The table below lists the change in volume per atom and gap between filled and empty levels of 11 point defects in crystals that contain oxygen, which I calculated with HSE06 in the unnamed code.

| crystal | crystal structure | defect | change in volume (%) | gap between filled and empty levels (eV) |
|---|---|---|---|---|
| SiSn6O8 | F-43m | Li-doped, cell of 30 atoms | -4.023 | 0.00 |
| Bi2SeO2 | I4/mmm | 20% Te | 1.992 | 0.95 |
| Sr2GeO4 | Ama2 | La-doped, cell of 28 atoms | 0.029 | 1.26 |
| Li2O | antifluorite | Hg-doped, cell of 48 atoms | 6.594 | 1.34 |
| LiNbO2 | P6_3/mmc | 25% Se | 19.991 | 1.42 |
| Ba3ZnN2O | P4/mmm | As-doped, cell of 28 atoms | 5.146 | 1.65 |
| AlAgO2 | P6_3/mmc | 25% As | 6.311 | 1.71 |
| Ca2PtO4 | Pbam | F-doped, cell of 28 atoms | 1.671 | 2.15 |
| MgVO3 | Cmcm | N-doped, cell of 40 atoms | 0.061 | 3.18 |
| ZnAl2O4 | spinel | S-doped, cell of 28 atoms | 4.666 | 4.52 |
| KZn2BBr2O3 | R32 | S-doped, cell of 36 atoms | 1.014 | 4.77 |

Comparing change in volume per atom with gap between filled and empty levels across these crystals gives no recognisable trend. Of all entries, LiNbO2 with 25% Se shows the largest change in volume per atom (19.991 %), while Li-doped SiSn6O8 shows the smallest change in volume per atom (-4.023 %).